Computed surface energy and mean nearest-neighbour distance for a set of films with (11-20) faces

The following table gives 9 films with (11-20) faces together with their surface energy and mean nearest-neighbour distance, as obtained from MACE-MPA-0 calculations run in MACE 0.3.16.

| crystal | crystal structure | film | surface energy (J/m²) | mean nearest-neighbour distance (Å) |
|---|---|---|---|---|
| ZrTiNbN3(11-20) | P3m1 | 4.6 Å | 2.369 | 2.084 |
| ZrNbN2(11-20) | P-6m2 | 7.7 Å | 2.034 | 2.155 |
| TaP(11-20) | WC type | 10.0 Å | 2.015 | 2.506 |
| La2AgIrSb2(11-20) | R3m | 9.5 Å | 0.750 | 2.755 |
| LaCeO3(11-20) | P3m1 | 3.9 Å | 0.690 | 2.227 |
| SrCaO2(11-20) | P-6m2 | 3.4 Å | 0.680 | 2.262 |
| Ag2F(11-20) | CdI2 type | 4.6 Å | 0.639 | 2.438 |
| AlInCu2O4(11-20) | P-3m1 | 6.2 Å | 0.637 | 1.872 |
| ZnCd2TeSe2(11-20) | P3m1 | 8.8 Å | 0.239 | 2.582 |

In this table the surface energy and the mean nearest-neighbour distance show no clear relation to each other. Of all the crystals in the table, La2AgIrSb2(11-20) has the largest mean nearest-neighbour distance, at 2.755 Å, and AlInCu2O4(11-20) the smallest mean nearest-neighbour distance, at 1.872 Å. A similar surface energy does not guarantee a similar mean nearest-neighbour distance. Ag2F(11-20) has 0.639 J/m² and AlInCu2O4(11-20) has 0.637 J/m², yet their mean nearest-neighbour distance values are 2.438 Å and 1.872 Å.